For 7 crystals of space group I-4m2 that contain oxygen, I calculated band gaps with MS2 in GPAW 26.7.0, and the table collects them. For the structures themselves, a prior relaxation with PBEsol was used. The column for mean atomic mass doesn't depend on the calculations at all, only on the formula. As with any calculation of this kind, it is not clear from these results whether all of these crystals can be made. Some have never been made.

```json
[
  {"crystal": "ZrHfSi2O8", "mean atomic mass (u)": 37.82, "band gap (eV)": 5.24},
  {"crystal": "MgZn2O3", "mean atomic mass (u)": 33.84, "band gap (eV)": 1.48},
  {"crystal": "HfGe2SnO8", "mean atomic mass (u)": 47.54, "band gap (eV)": 2.83},
  {"crystal": "HfSiGeSnO8", "mean atomic mass (u)": 43.83, "band gap (eV)": 2.72},
  {"crystal": "LaTaO4", "mean atomic mass (u)": 63.98, "band gap (eV)": 2.56},
  {"crystal": "HfSi2SnO8", "mean atomic mass (u)": 40.11, "band gap (eV)": 3.41},
  {"crystal": "YTaO4", "mean atomic mass (u)": 55.64, "band gap (eV)": 2.79}
]
```

For MgZn2O3 the band gap is 1.48 eV, the smallest in the set, whereas ZrHfSi2O8 reaches 5.24 eV, the largest. In this table, mean atomic mass and band gap don't appear to be related in any clear way. Mean band gap: 3.79 eV for the 3 crystals that contain silicon, 2.42 eV for all the others.